### Crystals that contain nickel, calculated mean nearest-neighbour distance and elastic constant C33

For 14 crystals that contain nickel, the mean nearest-neighbour distance and elastic constant C33 were calculated with PET-OMat-S, using UPET. The values are given in the table below.

| crystal | structure | mean nearest-neighbour distance (Å) | C33 (GPa) |
|---|---|---|---|
| Al6Ni2Ru | P-3m1 | 2.4621 | 162 |
| NiPtAs | P4/nmm | 2.4353 | 236 |
| Ni2Pd | P-3m1 | 2.5059 | 333 |
| Ni2PdRu2Si10 | R3m | 2.3891 | 176 |
| Ni2Ag3 | P-3m1 | 2.5621 | 192 |
| NiPtGe | I-4m2 | 2.4804 | 175 |
| NiRu3 | P-6m2 | 2.5959 | 485 |
| Al6NiPtRh4 | P4/mmm | 2.5857 | 207 |
| Al3NiCu | I4mm | 2.5482 | 122 |
| Fe2Ni2Pt | I4mm | 2.5302 | 263 |
| Fe2CoNi2 | I4mm | 2.4675 | 268 |
| Co3Ni3Pd | R3 | 2.4651 | 333 |
| Ni2PI | P-6m2 | 2.4554 | 126 |
| V3Ga2Ni3N2 | P-4m2 | 2.0742 | 289 |

The mean nearest-neighbour distance and the elastic constant C33 do not appear to be related in any clear way here. In this set, the mean nearest-neighbour distance is largest for NiRu3 and smallest for V3Ga2Ni3N2, with values of 2.5959 Å and 2.0742 Å.